Listed below are 16 crystals that contain oxygen. For each, the density and band gap were obtained by calculation with PBEsol in VASP.

```
crystal	structure	density (g/cm³)	band gap (eV)
YScH6O6	P-6	3.56	4.03
Zn2Ag4Si2S7O	P1	4.55	1.58
CsAgO	Cmcm	4.87	1.43
Ca2ScBiO6	P4/mmm	5.22	0.27
NiAsO3	R3m	5.38	0.00
Ca3HfSnO7	I4mm	5.41	3.07
MgZn4CdO6	C2	5.48	0.70
MgCdCu2O4	Pm	5.48	0.00
MgZn6SnO8	Cm	5.49	0.00
Cs2Sn2Pb2O7	P-3	5.80	2.83
Zn4CdO5	I-4m2	5.97	0.24
GaIn2Cu3O6	C2/m	6.37	0.46
ZrHf2GeO8	P2	6.88	3.82
InAgO3	R3m	7.00	0.00
YNbPb2O6	Fm-3m	7.96	2.22
NiPbBi2O6	R3	9.49	0.30
```

No systematic dependence of the density on the band gap can be discerned among the crystals listed. The density ranges from 3.56 g/cm³ for YScH6O6 to 9.49 g/cm³ for NiPbBi2O6.